Each of the 9 point defects in crystals that contain nitrogen in the table has been treated with PBE in Quantum ESPRESSO, and the maximum shift of a host atom and density of states near the Fermi level given there are the results of these calculations.

| crystal | crystal structure | defect | max. shift of a host atom (Å) | DOS within 0.4 eV of the Fermi level (states/eV per atom) |
|---|---|---|---|---|
| VMoN2 | P-3m1 | V vacancy, cell of 35 atoms | 0.13 | 0.443 |
| ZrTi2N3 | P-3m1 | Ti-on-Zr antisite, cell of 24 atoms | 0.06 | 0.415 |
| Ti4CN3 | R-3m | C vacancy, cell of 31 atoms | 0.08 | 0.398 |
| WMoN2 | P3m1 | Mo-on-W antisite (site 1 of 2), −2% biaxial strain in the (0001) plane, cell of 32 atoms | 0.01 | 0.388 |
| ZrHf3N4 | I4/mmm | N vacancy (next to 4 Hf and 2 Zr), cell of 31 atoms | 0.04 | 0.321 |
| Ti2CN | R-3m | N vacancy, cell of 27 atoms | 0.09 | 0.303 |
| ZrHfN2 | P-6m2 | Zr-on-Hf antisite, cell of 36 atoms | 0.02 | 0.260 |
| Hf3CN2 | P-3m1 | C-on-N antisite, +0.8% biaxial strain in the (0001) plane, cell of 24 atoms | 0.02 | 0.255 |
| B3AsN2 | Imm2 | As-on-B antisite (3-fold site), cell of 30 atoms | 0.46 | 0.016 |

Of the crystals listed, the V vacancy in VMoN2 has the highest density of states near the Fermi level, at 0.443 states/eV per atom, and the As-on-B antisite in B3AsN2 the lowest, at 0.016 states/eV per atom. Ordering the crystals by density of states near the Fermi level does not bring any clear order into their values of maximum shift of a host atom.